# Crystals of three elements: densities of states near the Fermi level

Here are densities of states near the Fermi level for 20 crystals of three elements. None of these are measured. They were calculated with PBE in FLEUR MaX-R8.1. Before these calculations, the structures had been relaxed with PBE+D3(BJ). Unlike the other columns, the mean atomic mass is not computed. The formula gives it.

| crystal | structure | mean atomic mass (u) | DOS within 0.2 eV of the Fermi level (states/eV per atom) |
|---|---|---|---|
| GeSeS | P3m1 | 61 | 0.19 |
| ZrTiSe4 | P2/m | 76 | 0.21 |
| PdPtS4 | P2/m | 72 | 0.22 |
| NbSn2Se6 | C2/m | 89 | 0.26 |
| TiSeS | P6_3mc | 53 | 0.27 |
| NiPS3 | C2/m | 37 | 0.27 |
| AlInTe3 | Cm | 105 | 0.28 |
| ZrTaS4 | P2/m | 67 | 0.34 |
| TaMoS4 | P-6m2 | 68 | 0.39 |
| Tl2BiSb | P4/mmm | 185 | 0.47 |
| InTlTe3 | R3m | 140 | 0.50 |
| SnTeSe | P3m1 | 108 | 0.51 |
| PtMoS4 | P-6m2 | 70 | 0.52 |
| SnBiF | P3m1 | 116 | 0.53 |
| ReMoS4 | P-6m2 | 68 | 0.57 |
| AgSbCl4 | P-1 | 62 | 0.60 |
| SnTeS | R3m | 93 | 0.62 |
| NbReS4 | P-6m2 | 68 | 0.71 |
| MoAsF | P-6m2 | 63 | 0.76 |
| WAsI | P-6m2 | 129 | 0.76 |

Compare ZrTaS4 and NbReS4. The mean atomic mass is almost equal (67 u, 68 u). The density of states near the Fermi level is not (0.34 states/eV per atom, 0.71 states/eV per atom). Mean atomic mass does not tell us much about density of states near the Fermi level here. There is no clear pattern. Split the table in two. The 5 crystals that contain selenium have a mean density of states near the Fermi level of 0.29 states/eV per atom. The rest have a mean of 0.50 states/eV per atom.